For 8 crystals of space group R-3m that contain selenium, the band gaps were obtained from r2SCAN+D3(BJ) calculations carried out with GPAW 26.7.0, and the results are collected in the following table. All calculations start from geometries that had been relaxed with PBE+D3(BJ). The column for mean atomic mass follows from the formula of each crystal and does not depend on the calculations.

```
crystal   band gap (eV)  mean atomic mass (u)
In2Se3            0.000                    93
Bi2TeSe2          0.787                   141
Ga2Te2Se          0.000                    95
Sb2Se3            0.000                    96
Bi2Se3            0.396                   131
Bi2Te2Se          0.260                   150
Sb2TeSe2          0.315                   106
Sb2Te2Se          0.000                   116
```

The 3 crystals that contain bismuth have a mean band gap of 0.481 eV, compared with 0.063 eV for the others. As a rule, those crystals whose band gap is larger also have a mean atomic mass that is higher. An exception is Bi2Se3 compared with Bi2Te2Se. Its band gap is larger: 0.396 eV versus 0.260 eV. Its mean atomic mass is lower: 131 u versus 150 u.